# Computed effective electron mass, effective hole mass and minimum direct gap for crystals that contain arsenic

Using PBE+D3(BJ) as implemented in CP2K, we computed the effective electron mass, effective hole mass and minimum direct gap of 10 crystals that contain arsenic. The table below summarizes these values.

```
crystal            electron mass (mₑ)  hole mass (mₑ)  minimum direct gap (eV)
BAs (zinc blende)               0.294           0.235                     3.32
AlB5As3N3 (C2)                  0.531           0.474                     1.54
AlBSbAs (R3m)                   0.323           0.220                     1.30
Al2GaAs3 (I-4m2)                0.094           0.184                     1.27
Al3InAs2P2 (Pm)                 0.330           0.227                     1.15
GaAlAs2 (R3m)                   0.061           0.160                     0.84
Ga2AsP (P3m1)                   0.067           0.139                     0.83
Al2SbAs (R3m)                   0.107           0.203                     0.49
Al5Sb4As (R3m)                  0.121           0.193                     0.49
AlB3As4 (P-6m2)                 0.299           0.478                     0.45
```

The effective hole mass ranges from 0.139 mₑ for Ga2AsP up to 0.478 mₑ for AlB3As4. As a rule, though not without exceptions, a larger effective electron mass goes along with a larger effective hole mass in this set. Compare AlBSbAs with BAs. The effective electron mass is larger for AlBSbAs (0.323 mₑ against 0.294 mₑ), but the effective hole mass of AlBSbAs is smaller (0.220 mₑ against 0.235 mₑ). With an almost equal effective electron mass, 0.294 mₑ for BAs and 0.299 mₑ for AlB3As4, the two crystals still differ clearly in their effective hole mass: 0.235 mₑ against 0.478 mₑ.

Some of these crystals exist only on paper, and calculations of this kind cannot show whether all of them can be made.